The table lists mean nearest-neighbour distance and density for 6 crystals of space group P-3m1 that contain germanium. All values were calculated with AM05 in SIESTA 5.4.2.

| crystal | mean nearest-neighbour distance (Å) | density (g/cm³) |
|---|---|---|
| GeSn2Te3 | 3.082 | 6.4 |
| GeSn2Se3 | 2.915 | 6.0 |
| GeSn2S3 | 2.805 | 5.0 |
| Ge3SeS2 | 2.720 | 4.9 |
| SiGe | 2.393 | 3.9 |
| CaAl2Ge2 | 2.637 | 3.7 |

Where the density is higher, the mean nearest-neighbour distance is mostly larger too. Exceptions exist. Take SiGe: its density, 3.9 g/cm³, is higher than that of CaAl2Ge2, 3.7 g/cm³. Yet its mean nearest-neighbour distance, 2.393 Å, is smaller than that of CaAl2Ge2, 2.637 Å. At the top for mean nearest-neighbour distance stands GeSn2Te3, with 3.082 Å. At the bottom stands SiGe, with 2.393 Å.